## Distance to the site's neighbours and change in volume per atom across point defects in crystals that contain oxygen

This entry collects the distance to the site's neighbours and change in volume per atom of 9 point defects in crystals that contain oxygen. All values come from MACE-MPA-0 calculations run in MACE 0.3.16.

```json
[
  {"crystal": "SiGeO4", "crystal structure": "I4_1md", "defect": "B-doped, cell of 36 atoms", "mean distance to neighbours (Å)": 1.96, "change in volume (%)": -0.469},
  {"crystal": "TiSi2O6", "crystal structure": "C222", "defect": "Ga-doped, cell of 36 atoms", "mean distance to neighbours (Å)": 1.82, "change in volume (%)": -0.453},
  {"crystal": "YTaO4", "crystal structure": "P2/c", "defect": "W-doped, cell of 24 atoms", "mean distance to neighbours (Å)": 2.03, "change in volume (%)": -0.007},
  {"crystal": "MgZnO2", "crystal structure": "P3m1", "defect": "8.33% N, +0.8% biaxial strain in the (0001) plane", "mean distance to neighbours (Å)": 2.00, "change in volume (%)": 0.136},
  {"crystal": "ZnO", "crystal structure": "wurtzite", "defect": "Ca-doped, cell of 36 atoms", "mean distance to neighbours (Å)": 2.21, "change in volume (%)": 2.049},
  {"crystal": "MgAl2O4", "crystal structure": "Cmcm", "defect": "S-doped, cell of 70 atoms", "mean distance to neighbours (Å)": 2.21, "change in volume (%)": 2.353},
  {"crystal": "SmO", "crystal structure": "rock salt", "defect": "25% La", "mean distance to neighbours (Å)": 2.49, "change in volume (%)": 2.712},
  {"crystal": "Sr2Hf3O8", "crystal structure": "C2/m", "defect": "P-doped, cell of 26 atoms", "mean distance to neighbours (Å)": 2.58, "change in volume (%)": 3.091},
  {"crystal": "CaO", "crystal structure": "rock salt", "defect": "6.25% Ge", "mean distance to neighbours (Å)": 2.67, "change in volume (%)": 6.002}
]
```

The distance to the site's neighbours ranges from 1.82 Å for Ga-doped TiSi2O6 to 2.67 Å for CaO with 6.25% Ge. Crystals with a larger change in volume per atom tend to have a larger distance to the site's neighbours as well, though the trend is not strict. Compare Ga-doped TiSi2O6 with B-doped SiGeO4. The former has the larger change in volume per atom, -0.453 % against -0.469 %, but its distance to the site's neighbours is smaller, 1.82 Å against 1.96 Å.